Band gap, electron affinity and ionisation energy of films that contain oxygen

7 films that contain oxygen were calculated with r2SCAN+rVV10 in VASP. The table gives their band gap, electron affinity and ionisation energy. Structures were relaxed beforehand with r2SCAN.

| crystal | crystal structure | film | band gap (eV) | electron affinity (eV) | ionisation energy (eV) |
|---|---|---|---|---|---|
| LaOF(0001) | R-3m | 13.4 Å | 4.4 | 1.39 | 5.8 |
| SiO2(0001) | P3_221 | 7.3 Å | 4.3 | 4.49 | 8.8 |
| Ga2O3(0001) | R-3c | 6.7 Å | 3.7 | 3.62 | 7.3 |
| SnSiO4(010) | P2_12_12 | 4.9 Å | 3.6 | 4.79 | 8.4 |
| TiO2(100) | rutile | 9.2 Å | 2.8 | 5.26 | 8.0 |
| MgZnO2(11-20) | P3m1 | 9.8 Å | 2.5 | 3.32 | 5.9 |
| In2O3(0001) | R-3c | 9.8 Å | 1.9 | 4.68 | 6.6 |

As a rule, the entries with higher ionisation energies also show larger electron affinities. Compare SiO2(0001) with TiO2(100): ionisation energy 8.8 eV and 8.0 eV, electron affinity 4.49 eV and 5.26 eV. Here the higher ionisation energy comes with the smaller electron affinity.

The electron affinity is largest for TiO2(100) at 5.26 eV and smallest for LaOF(0001) at 1.39 eV. With ionisation energies of 5.8 eV and 5.9 eV, LaOF(0001) and MgZnO2(11-20) are almost equal in ionisation energy, while their electron affinities of 1.39 eV and 3.32 eV differ clearly.